Given: the densities of states near the Fermi level of 10 crystals that contain antimony, as calculated with r2SCAN+SOC in the unnamed plane-wave code. All crystal structures had first been relaxed with PBE. The mean atomic mass needs no calculation of the crystal. The formula gives it.

| crystal | structure | DOS within 0.2 eV of the Fermi level (states/eV per atom) | mean atomic mass (u) |
|---|---|---|---|
| Au2PbSb2 | Cmcm | 0.46 | 169 |
| InAu2Sb2 | I4/mmm | 0.32 | 150 |
| CuAu2Sb2 | I4/mmm | 0.49 | 140 |
| LiAu2Sb2 | I4/mmm | 0.25 | 129 |
| Ru2SbP | Pmn2_1 | 0.51 | 89 |
| GaInSbP | R3m | 0.10 | 84 |
| ZnSiSb2 | R3m | 0.18 | 84 |
| Cu2Sb | P4/nmm | 0.29 | 83 |
| Zn6GaSb | P-6m2 | 0.35 | 73 |
| Mg6GaSb | P-6m2 | 0.39 | 42 |

The highest density of states near the Fermi level belongs to Ru2SbP, at 0.51 states/eV per atom, and the lowest density of states near the Fermi level to GaInSbP, at 0.10 states/eV per atom. The mean atomic mass gives no clear guide to the density of states near the Fermi level here. With almost equal mean atomic mass, 84 u for GaInSbP and 83 u for Cu2Sb, the two still differ clearly in density of states near the Fermi level, 0.10 states/eV per atom against 0.29 states/eV per atom.